For 20 crystals of space group R-3, the density and mean nearest-neighbour distance were calculated with PBEsol using VASP. The results are given in the table below. Unlike the other columns, the mean atomic mass was derived from the chemical formula rather than from the calculations.

```
crystal     density (g/cm³)  mean atomic mass (u)  mean nearest-neighbour distance (Å)
Sn                    6.530                   119                                 2.85
Y3Pd4                 8.241                    99                                 2.83
K6InAuS4              2.822                    56                                 2.79
NdMo6Te8              8.030                   116                                 2.72
NbAl10W               4.854                    46                                 2.71
Na6InAuS4             3.248                    48                                 2.61
Al3GaSe6              4.886                    62                                 2.55
Ni5AuSn6              9.446                   100                                 2.54
Pd3PtAs8              8.625                    93                                 2.45
PTe3H                 6.403                    83                                 2.35
Li16Ta2P8O            2.888                    27                                 2.33
GaIn3O6               7.069                    51                                 2.06
La2MnZnO6             7.073                    49                                 2.01
CuSnF6                4.576                    37                                 1.99
CrIn6O12              6.824                    49                                 1.98
Cu2WSnO6              7.973                    53                                 1.96
TiSnO3                4.670                    43                                 1.96
ZnPtF6                6.263                    47                                 1.96
VCuO3                 5.543                    32                                 1.83
CuSbC2O6              4.586                    31                                 1.49
```

Of the crystals in the table, Sn had the largest mean nearest-neighbour distance (2.85 Å) and CuSbC2O6 the smallest mean nearest-neighbour distance (1.49 Å). When the crystals were compared pairwise, the one with the higher mean atomic mass usually also had the larger mean nearest-neighbour distance. For Cu2WSnO6 and NbAl10W, the relation was reversed: Cu2WSnO6 had the higher mean atomic mass (53 u, compared with 46 u), yet its mean nearest-neighbour distance (1.96 Å) was smaller than that of NbAl10W (2.71 Å).